Computed minimum direct gap and volume per atom of crystals that contain silver

Using VASP and r2SCAN, we determined the minimum direct gap and volume per atom of 10 crystals that contain silver. The table summarizes these results.

```
crystal             minimum direct gap (eV)  volume per atom (Å³)
AgSbO3 (R-3)                           0.59                13.800
VAg3O4 (C2/c)                          1.45                14.452
Ag3AsO4 (R3c)                          0.52                14.496
BeAg2SnSe4 (I-42m)                     0.16                24.467
Cs2AgPCl6 (Fm-3m)                      2.23                27.308
K2AgSbCl6 (Fm-3m)                      2.67                29.555
KAgCl2 (P-3m1)                         3.25                25.547
YAgTe2 (P3m1)                          2.00                31.856
Cs2YAgCl6 (Fm-3m)                      4.67                30.705
InAgO2 (P6_3/mmc)                      1.49                14.812
```

A larger volume per atom was, as a rule, accompanied by a larger minimum direct gap. The comparison of BeAg2SnSe4 with VAg3O4 ran counter to this: a volume per atom of 24.467 Å³ against 14.452 Å³ came with a minimum direct gap of 0.16 eV against 1.45 eV, so the minimum direct gap of BeAg2SnSe4 was smaller. Averaged over the 4 crystals that contain oxygen, the volume per atom was 14.390 Å³. The remaining crystals averaged 28.240 Å³. The calculations placed YAgTe2 at the top of the range in volume per atom, with 31.856 Å³, and AgSbO3 at the bottom, with 13.800 Å³.